# Lattice parameter b and lattice parameter c computed for a set of crystals of space group Fmm2 that contain sulfur

For this entry we calculated the lattice parameter b and lattice parameter c of 8 crystals of space group Fmm2 that contain sulfur, using PET-OMat-S+D3(BJ) as implemented in UPET. We list the mean atomic mass for reference only, since it comes from the formula and not from the calculations.

| crystal | b (Å) | mean atomic mass (u) | c (Å) |
|---|---|---|---|
| Mg3ZnSe2S2 | 8.102 | 45 | 11.3920 |
| CoCu2SnS4 | 7.580 | 54 | 10.5775 |
| MgZn3Se2S2 | 7.922 | 55 | 11.1505 |
| Zn2Cd2SeS3 | 8.023 | 66 | 11.5001 |
| Cu2WSe2S2 | 7.797 | 76 | 10.1259 |
| Zn2Cd2Se3S | 8.213 | 78 | 11.7634 |
| Mg2Hg2SeS3 | 8.334 | 78 | 11.4605 |
| Mg2Hg2Se3S | 8.525 | 90 | 11.7385 |

There is a rough trend in the table: a larger lattice parameter c mostly comes with a larger lattice parameter b. An exception to watch for is CoCu2SnS4. Its lattice parameter c of 10.5775 Å is above the 10.1259 Å of Cu2WSe2S2, and still its lattice parameter b (7.580 Å) is smaller than that of Cu2WSe2S2 (7.797 Å). The largest lattice parameter c belongs to Zn2Cd2Se3S, with 11.7634 Å, and the smallest lattice parameter c to Cu2WSe2S2, with 10.1259 Å.